**Results for crystals that contain tin: volume per atom and formation energy**

Below are volume per atom and formation energy of 17 crystals that contain tin, all computed with LDA using GPAW.

```
crystal             volume per atom (Å³)  formation energy (eV/atom)
Zn2SiSnO6 (R3)                     9.527                      -2.140
SnSiO4 (P-42_1m)                   9.641                      -2.454
Ge2SnC3 (P3m1)                    13.246                       0.667
V2GeSnC2 (P3m1)                   14.624                       0.502
Si2GeSnC2 (P3m1)                  15.036                       0.397
Cu3Ag3Sn2 (Pm)                    15.496                       0.029
LiMgPtSn (F-43m)                  16.005                      -0.709
Si3Ge2SnC2 (P3m1)                 16.477                       0.399
NaSnN (P6_3mc)                    16.581                      -0.289
BaSr2Sn3O6 (C2)                   16.695                      -2.278
Si14SnC (P-42m)                   18.893                       0.104
Ga3Au2Ir2Sn3 (Pm)                 18.924                      -0.216
GeSnS2 (Cm)                       20.702                      -0.437
SiSn (rock salt)                  21.244                       0.270
Cu2ZnSnSe4 (I-42m)                21.897                      -0.363
SiGe10Sn (Pm)                     22.931                       0.026
Cs2SnPbI6 (Pmc2_1)                40.620                      -1.319
```

The highest formation energy belongs to Ge2SnC3 (0.667 eV/atom), the lowest to SnSiO4 (-2.454 eV/atom). Sorting by the formation energy gives no clear trend in the volume per atom.